Let's look at 12 crystals that contain nickel. We use FLEUR MaX-R8.1 with PBE to calculate their Fermi velocity and density of states near the Fermi level, and the table sums them up. We don't relax the structures in these runs. That step uses PBEsol, a different method, and happens first. We work out the mean atomic mass from the formula, so it isn't a result of the calculations.

| crystal | mean Fermi velocity (×10⁵ m/s) | mean atomic mass (u) | DOS within 0.2 eV of the Fermi level (states/eV per atom) |
|---|---|---|---|
| TmNiSb (half-Heusler) | 0.508 | 116.46 | 4.500 |
| Zr2NiPt (P4/mmm) | 3.998 | 109.06 | 1.109 |
| VNiPt (Imm2) | 3.639 | 101.57 | 0.786 |
| Ni3Pt (Cmmm) | 2.475 | 92.79 | 1.534 |
| FeNi2Au (R-3m) | 3.708 | 92.55 | 0.896 |
| NiCuRhRu (F-43m) | 1.818 | 81.55 | 1.077 |
| ZnNiRu2 (P4/mmm) | 3.113 | 81.55 | 1.286 |
| NiRu (C2/m) | 3.267 | 79.88 | 1.183 |
| NiSe (rock salt) | 7.109 | 68.83 | 0.717 |
| ZnNi2Ge (Heusler) | 6.395 | 63.85 | 0.475 |
| MnFeCoNi (Pmmm) | 2.606 | 57.10 | 1.341 |
| MnNi2P (Heusler) | 3.913 | 50.82 | 0.599 |

If we scan the Fermi velocity column, NiSe comes out on top and TmNiSb ends up at the bottom. When the Fermi velocity goes up, the density of states near the Fermi level mostly goes down. One exception shows up with Zr2NiPt and VNiPt: Zr2NiPt has the higher Fermi velocity (3.998 ×10⁵ m/s against 3.639 ×10⁵ m/s), and still its density of states near the Fermi level is higher, 1.109 states/eV per atom against 0.786 states/eV per atom.